Calculations with PBEsol, carried out in VASP 6.6.1, provided the gap between filled and empty levels, maximum shift of a host atom and defect formation energy of the 7 point defects in crystals that contain silicon given in the table.

| crystal | crystal structure | defect | gap between filled and empty levels (eV) | max. shift of a host atom (Å) | defect formation energy (eV) |
|---|---|---|---|---|---|
| SiGe5N8 | Pm | Ge vacancy (site 4 of 5), cell of 27 atoms | 0.0 | 0.19 | 9.403 |
| Si7Sn | P-43m | Sn vacancy, cell of 63 atoms | 0.0 | 0.39 | 2.933 |
| Mg6SiGe2 | Immm | Si interstitial, cell of 37 atoms | 0.0 | 0.12 | 2.005 |
| Si5GeN8 | Pm | N vacancy (site 2 of 8), cell of 27 atoms | 0.0 | 0.21 | 5.377 |
| Si5Ge | P3m1 | Si vacancy (site 4 of 5), cell of 23 atoms | 0.0 | 0.51 | 3.138 |
| SiC | zinc blende | Si-on-C antisite, cell of 54 atoms | 0.5 | 0.24 | 3.836 |
| SiGe2SnO8 | P2 | O vacancy (next to 2 Ge and 1 Sn), cell of 23 atoms | 1.2 | 0.18 | 4.370 |

Within this set, the gaps between filled and empty levels and maximum shifts of a host atom show no evident correlation. Of the crystals listed, the Si vacancy in Si5Ge has the largest maximum shift of a host atom (0.51 Å) and the Si interstitial in Mg6SiGe2 the smallest maximum shift of a host atom (0.12 Å). The defects are neutral, and their energies refer to atoms exchanged with the pure elements.